The following table gives calculated values for the minimum direct gap, mean nearest-neighbour distance and formation energy of 9 crystals of four elements. All values come from r2SCAN calculations performed in VASP 6.6.1.

```
crystal,structure,minimum direct gap (eV),mean nearest-neighbour distance (Å),formation energy (eV/atom)
CdPb2Te2S,P-3m1,1.1,3.022,-0.528
HgPb5Se2S4,P-6m2,1.4,2.843,-0.461
K6NbAsSe8,R3,1.8,2.717,-1.147
MgGe2SeS2,I4/mmm,0.7,2.688,-0.587
GaBSbP,P3m1,1.1,2.156,-0.090
Sr2ZrTiO6,I4/m,3.1,2.111,-3.558
AlGa3In4N8,P3m1,0.3,2.012,-0.432
BaHfAl2O6,R32,3.8,1.991,-3.206
Al4Ga3InN8,Cm,2.6,1.912,-1.071
```

As a rule, those crystals whose minimum direct gap is larger have a formation energy that is lower. Not every pair follows the trend. HgPb5Se2S4, whose minimum direct gap is larger than that of MgGe2SeS2 (1.4 eV versus 0.7 eV), has a formation energy of −0.461 eV/atom, which is higher than the −0.587 eV/atom found for MgGe2SeS2. The calculations say nothing about whether all of these crystals can be prepared, and some of them have so far existed only on paper.